Calculated bulk modulus, mean nearest-neighbour distance and shear modulus: crystals that contain tungsten

Calculated bulk modulus, mean nearest-neighbour distance and shear modulus are given here for 12 crystals that contain tungsten. The method is PET-MAD-S 1.6, and the program is UPET. Mean atomic masses come from the chemical formula alone.

| crystal | bulk modulus (GPa) | mean nearest-neighbour distance (Å) | shear modulus (GPa) | mean atomic mass (u) |
|---|---|---|---|---|
| CuPt2W (P4/mmm) | 211.5 | 2.683 | 109.8 | 159.39 |
| ZrHfW2Mo2 (Imm2) | 173.0 | 2.829 | 82.0 | 138.22 |
| HfWC (P3m1) | 233.7 | 2.185 | 111.0 | 124.78 |
| Nb2WMo (Cmmm) | 159.0 | 2.787 | 63.6 | 116.40 |
| Nb3W (Fm-3m) | 139.6 | 2.836 | 28.8 | 115.64 |
| HfWSiC (R3m) | 199.0 | 2.289 | 90.2 | 100.61 |
| WMoSe6 (P4/mmm) | 76.1 | 2.441 | 25.0 | 94.20 |
| ZrTaWC3 (P-3m1) | 263.5 | 2.231 | 153.0 | 82.01 |
| NbWPC (Pmma) | 220.5 | 2.242 | 80.2 | 79.93 |
| NbWSi2Ge2 (C2/m) | 163.2 | 2.664 | 144.5 | 79.70 |
| NbWSi3Ge (Pm) | 172.0 | 2.630 | 155.9 | 72.27 |
| AlWC2 (P3m1) | 158.5 | 1.977 | 45.2 | 58.71 |

Crystals with a higher bulk modulus mostly have a higher shear modulus as well. The rule has exceptions. Compare NbWPC with NbWSi2Ge2. The bulk modulus of NbWPC is higher: 220.5 GPa against 163.2 GPa. The shear modulus of NbWPC is lower: 80.2 GPa against 144.5 GPa. The tendency also fails for CuPt2W and NbWSi3Ge. CuPt2W has the higher bulk modulus, with 211.5 GPa compared with 172.0 GPa. Its shear modulus of 109.8 GPa is nonetheless lower than the value of 155.9 GPa for NbWSi3Ge. Averaged over the 3 crystals that contain molybdenum, the bulk modulus is 136.0 GPa. Averaged over the others, it is 195.7 GPa. Of the crystals in the table, ZrTaWC3 has the highest bulk modulus, at 263.5 GPa. The lowest bulk modulus belongs to WMoSe6, at 76.1 GPa. Compare ZrHfW2Mo2 and NbWSi3Ge. Their bulk modulus is almost equal: 173.0 GPa and 172.0 GPa. Their shear modulus is not: 82.0 GPa and 155.9 GPa.